### Table of density, Debye temperature and Poisson's ratio for crystals of space group P-43m

The table below covers 9 crystals of space group P-43m. Its columns give the density, Debye temperature and Poisson's ratio. None of these values was measured. They come from LDA calculations in VASP 6.6.1.

```
crystal	density (g/cm³)	elastic Debye temperature (K)	Poisson's ratio
Si3As4	4.4	377	0.238
Ga4Sb3As	5.7	274	0.256
Ge3As4	5.5	287	0.262
Na5Li3Te4	3.3	211	0.294
Zn3BeSe4	5.3	310	0.298
In4As3P	5.5	251	0.303
Zn3HgSe4	6.4	234	0.334
Cd4TeSe3	5.9	178	0.370
Cd3HgSe4	6.4	173	0.376
```

Compare the density with the Poisson's ratio. On the whole, a higher density comes with a higher Poisson's ratio. The tendency does not always hold. For Ga4Sb3As the density is 5.7 g/cm³, for Zn3BeSe4 it is 5.3 g/cm³. The Poisson's ratio of Ga4Sb3As is 0.256, which is lower than the 0.298 of Zn3BeSe4.